The table below lists the longitudinal speed of sound, Young's modulus and Poisson's ratio of 12 crystals that contain titanium. I calculated all values with MACE-MPA-0 in MACE.

```
crystal         structure  longitudinal speed of sound (km/s)  Young's modulus (GPa)  Poisson's ratio
TiTaNb2C4            P2/m                                 8.2                    498           0.2441
HfTiC2             P4/nmm                                 7.4                    453           0.1922
Ti2CrMo3N6          P-31m                                 9.0                    449           0.2986
TiSi2SnO8            Pmmm                                 8.8                    307           0.2610
ZrTiV2N4             P2/m                                 7.8                    286           0.3048
Ti4Al3Si5              Cm                                 8.0                    214           0.2220
TiTaNb2Ru4           Amm2                                 5.4                    207           0.3406
Ti12AlIn3N4         Im-3m                                 6.4                    194           0.2468
TiTaPb2O6           Fm-3m                                 5.1                    170           0.3194
Ti3PtSi4             Amm2                                 5.4                    130           0.3245
Ti3Cd2O8             R-3m                                 6.4                    126           0.3442
Ti3CuAgP6TeO24         R3                                 6.1                     86           0.3315
```

On the whole, Young's modulus falls as Poisson's ratio rises in this table, though not in every case. There are exceptions, such as Ti2CrMo3N6 and Ti4Al3Si5: Ti2CrMo3N6 has the higher Poisson's ratio (0.2986 against 0.2220), yet its Young's modulus is higher (449 GPa against 214 GPa). The Poisson's ratio of TiTaNb2C4 (0.2441) is close to that of Ti12AlIn3N4 (0.2468). Their Young's moduli, 498 GPa and 194 GPa, differ clearly.